### Crystals of space group R3m, computed volume per atom and band gap

For 10 crystals of space group R3m, the volume per atom and band gap were calculated with r2SCAN+D4 using VASP. The results are collected in the following table.

```
crystal     volume per atom (Å³)  band gap (eV)
BiSbTe3                    34.15          0.513
Al2Ga3N5                   10.92          2.849
ZnCdTe2                    31.42          1.256
BiSbS3                     25.35          0.817
ZnIn2S4                    22.80          0.610
Al2AsP                     21.43          1.702
BiSbTe2Se                  32.21          0.394
MgZn2In2O6                 12.65          0.979
GaSbTe2Se                  28.35          0.000
BiSbSe3                    28.27          0.425
```

Al2Ga3N5 shows the largest band gap, 2.849 eV, whereas GaSbTe2Se shows the smallest, 0.000 eV. The volume per atom and the band gap tend to move in opposite directions: where the volume per atom is larger, the band gap is mostly smaller. The tendency does not hold for BiSbTe3 and GaSbTe2Se. Although the volume per atom of BiSbTe3 is larger (34.15 Å³, compared with 28.35 Å³), its band gap of 0.513 eV is larger than the 0.000 eV of GaSbTe2Se.